## Change in volume per atom, distance to the site's neighbours and maximum gap near the Fermi level for point defects in crystals that contain zinc

The data cover 14 point defects in crystals that contain zinc. Their change in volume per atom, distance to the site's neighbours and maximum gap near the Fermi level were computed in VASP at the PBEsol level.

\begin{tabular}{lrrrrr}
\hline
crystal & crystal structure & defect & change in volume (\%) & mean distance to neighbours (Å) & max. gap near the Fermi level (eV) \\
\hline
Zn4SeS3 & P3m1 & 16.7\% As & 1.41 & 2.4488 & 0.2 \\
ZnO & zinc blende & Cu-doped, cell of 32 atoms & -0.22 & 1.9826 & 0.3 \\
ZnCd3Se4 & P-43m & Hg-doped, cell of 32 atoms & 1.60 & 2.6576 & 0.5 \\
MgZnCdO3 & Cm & Cl-doped, cell of 24 atoms & 5.99 & 2.5001 & 0.6 \\
Mg3Zn2O5 & C2/m & Au-doped, cell of 30 atoms & 2.91 & 2.2938 & 0.8 \\
MgZn2Cd2Te5 & Imm2 & 20\% As & -4.90 & 2.5406 & 0.8 \\
Zn6WTeN8 & Pm & 6.25\% C & 0.47 & 2.0246 & 0.8 \\
Mg2Zn3O5 & I-4m2 & 10\% F & 2.97 & 2.1337 & 0.9 \\
ZnSnO3 & R3c & In-doped, cell of 40 atoms & 2.49 & 2.1007 & 0.9 \\
Mg2Zn2CdO5 & Cm & 16.7\% Y & 3.41 & 2.1340 & 1.1 \\
ZnSe & zinc blende & Hg-doped, cell of 54 atoms & 1.00 & 2.6117 & 1.1 \\
ZnTe & zinc blende & As-doped, cell of 32 atoms & -1.69 & 2.3974 & 1.2 \\
Zn2SeS & P6\_3mc & 12.5\% P & 0.01 & 2.2958 & 1.4 \\
MgZnSeS & P3m1 & Cl-doped, cell of 36 atoms & 1.21 & 2.5968 & 1.8 \\
\hline
\end{tabular}

The maximum gap near the Fermi level and the change in volume per atom show no clear relation in this table. The 3 crystals that contain tellurium have a mean change in volume per atom of −2.04 %. The other crystals have a mean of 2.07 %. Cl-doped MgZnCdO3 has the largest change in volume per atom, with 5.99 %. MgZn2Cd2Te5 with 20% As has the smallest, with −4.90 %.